# Computed formation energy, density and mean nearest-neighbour distance of crystals of space group Pm

Listed are 11 crystals of space group Pm with their formation energy, density and mean nearest-neighbour distance, as calculated in VASP 6.6.1 with r2SCAN+rVV10. Mean atomic masses were taken from the formulas and were not a result of the calculations.

```
crystal     mean atomic mass (u)  formation energy (eV/atom)  density (g/cm³)  mean nearest-neighbour distance (Å)
Si3Ge11Sn2                  70.0                        0.07              4.9                               2.4498
Ge4TeSeS2                   70.2                       −0.19              4.9                               2.5012
ZrMoTe2Se2                 100.1                       −0.73              6.6                               2.6642
WMo3Te7Se                  120.3                       −0.28              7.8                               2.7157
Pb4Te2SeS                  149.4                       −0.57              7.9                               2.9931
GeSb2Te3Se                 111.1                       −0.13              6.2                               2.8990
V3WTe7Se                   109.1                       −0.32              7.5                               2.6552
Sn4Se3S                     93.0                       −0.50              5.8                               2.7149
Ge4TeSe2S                   76.0                       −0.17              5.2                               2.5256
Si5Ge11                     58.7                        0.02              4.5                               2.4006
Ge3PbS4                     69.2                       −0.41              5.2                               2.4514
```

The largest mean nearest-neighbour distance was found for Pb4Te2SeS, at 2.9931 Å. The smallest mean nearest-neighbour distance was that of Si5Ge11, at 2.4006 Å. In most pairs of crystals, the one with the larger mean nearest-neighbour distance also had the higher mean atomic mass. Against this tendency, Sn4Se3S had a larger mean nearest-neighbour distance than V3WTe7Se (2.7149 Å and 2.6552 Å) but a lower mean atomic mass (93.0 u and 109.1 u).